### A table of films with (100) faces with their density of states near the Fermi level and work function

For 7 films with (100) faces, the density of states near the Fermi level and work function given below were calculated with r2SCAN+D3(BJ) using VASP. The structures used here had first been relaxed with r2SCAN.

```
crystal	crystal structure	film	DOS within 0.2 eV of the Fermi level (states/eV per atom)	work function (eV)
NaAlSi(100)	P4/nmm	10.3 Å	0.1	3.56
MgAlB4(100)	Immm	9.1 Å	0.2	4.68
AlCuAg(100)	I4mm	7.8 Å	0.3	4.11
GaSb(100)	I-4m2	10.9 Å	0.3	4.53
Cu3Ge(100)	Pmmn	10.4 Å	0.3	4.80
Mg2Cu2SnSb(100)	Pmn2_1	8.7 Å	0.4	4.32
SrAuSi3(100)	I4mm	6.6 Å	0.5	3.98
```

SrAuSi3(100) has the highest density of states near the Fermi level in the table, 0.5 states/eV per atom, and NaAlSi(100) the lowest, 0.1 states/eV per atom. The density of states near the Fermi level does not follow the work function in any clear way here.